### Crystals that contain chlorine and their elastic constant C11, static permittivity and maximum zone-centre phonon frequency without LO shift

The following table holds calculated elastic constant C11, static permittivity and maximum zone-centre phonon frequency without LO shift for 10 crystals that contain chlorine. VASP 6.6.1 was used with PBEsol for all of them.

```json
[
  {"crystal": "Cs2PtCl6", "structure": "Fm-3m", "C11 (GPa)": 18.93, "static relative permittivity": 6, "max. phonon at Γ, no LO shift (cm⁻¹)": 333.76},
  {"crystal": "Rb2SnCl6", "structure": "Fm-3m", "C11 (GPa)": 19.97, "static relative permittivity": 8, "max. phonon at Γ, no LO shift (cm⁻¹)": 299.21},
  {"crystal": "Rb2TiCl6", "structure": "Fm-3m", "C11 (GPa)": 21.00, "static relative permittivity": 8, "max. phonon at Γ, no LO shift (cm⁻¹)": 329.41},
  {"crystal": "K2PdCl4", "structure": "P4/mmm", "C11 (GPa)": 30.00, "static relative permittivity": 5, "max. phonon at Γ, no LO shift (cm⁻¹)": 335.99},
  {"crystal": "Rb4Br3Cl", "structure": "Im-3m", "C11 (GPa)": 38.80, "static relative permittivity": 9, "max. phonon at Γ, no LO shift (cm⁻¹)": 99.42},
  {"crystal": "Na3BrCl2", "structure": "P-6m2", "C11 (GPa)": 39.70, "static relative permittivity": 6, "max. phonon at Γ, no LO shift (cm⁻¹)": 245.85},
  {"crystal": "Na2InH4ClO4", "structure": "P4/nmm", "C11 (GPa)": 43.14, "static relative permittivity": 9, "max. phonon at Γ, no LO shift (cm⁻¹)": 3493.18},
  {"crystal": "K4Br3Cl", "structure": "Im-3m", "C11 (GPa)": 45.86, "static relative permittivity": 11, "max. phonon at Γ, no LO shift (cm⁻¹)": 125.77},
  {"crystal": "Ca2AsCl", "structure": "P3m1", "C11 (GPa)": 61.79, "static relative permittivity": 10, "max. phonon at Γ, no LO shift (cm⁻¹)": 250.38},
  {"crystal": "BaClF", "structure": "P4/nmm", "C11 (GPa)": 78.31, "static relative permittivity": 9, "max. phonon at Γ, no LO shift (cm⁻¹)": 282.93}
]
```

The elastic constant C11 and the static permittivity tend to rise together. There may be exceptions. Not every pair follows the trend. For K2PdCl4, the elastic constant C11 is 30.00 GPa and the static permittivity is 5. For Rb2SnCl6, they are 19.97 GPa and 8. So K2PdCl4 has the higher elastic constant C11 but the lower static permittivity. Compare Na3BrCl2 with Rb2TiCl6. The elastic constant C11 is 39.70 GPa for Na3BrCl2 and 21.00 GPa for Rb2TiCl6. Na3BrCl2 thus has the higher elastic constant C11. Its static permittivity is nevertheless lower, with 6 versus 8. This is another exception. The highest elastic constant C11 in the table belongs to BaClF, at 78.31 GPa. The lowest belongs to Cs2PtCl6, at 18.93 GPa. Take the 3 crystals that contain rubidium. Their elastic constants C11 average 26.59 GPa. The remaining crystals average 45.39 GPa.